## Calculated minimum direct gap and electron affinity for films with (10-10) faces

This table covers 7 films with (10-10) faces. It shows minimum direct gap and electron affinity. Each value is an HSE03 result from VASP. Structure relaxation was done separately, with PBEsol.

| crystal | crystal structure | film | minimum direct gap (eV) | electron affinity (eV) |
|---|---|---|---|---|
| Al2Ga2In2Sb3As3(10-10) | – | 7 Å, Sb at the surface | 0.62 | 3.7 |
| HgTe(10-10) | wurtzite | 12.0 Å | 0.83 | 4.3 |
| AlGaInAs3(10-10) | – | 7 Å, As at the surface | 1.44 | 3.7 |
| Pb3SeS2(10-10) | P-3m1 | 7.3 Å | 1.45 | 4.0 |
| AlAs(10-10) | wurtzite | 17.4 Å | 2.18 | 3.6 |
| SiC(10-10) | P6_3mc | 10.7 Å, H-capped | 3.33 | 2.2 |
| MgO(10-10) | wurtzite | 11.4 Å | 4.24 | 2.3 |

Electron affinity spans from 2.2 eV for SiC(10-10) to 4.3 eV for HgTe(10-10). So HgTe(10-10) has the largest electron affinity and SiC(10-10) the smallest electron affinity. Look at minimum direct gap and electron affinity side by side. A larger minimum direct gap usually comes with a smaller electron affinity. Pb3SeS2(10-10) goes against this. Its minimum direct gap is larger than that of Al2Ga2In2Sb3As3(10-10), 1.45 eV against 0.62 eV. Yet its electron affinity is larger: 4.0 eV against 3.7 eV.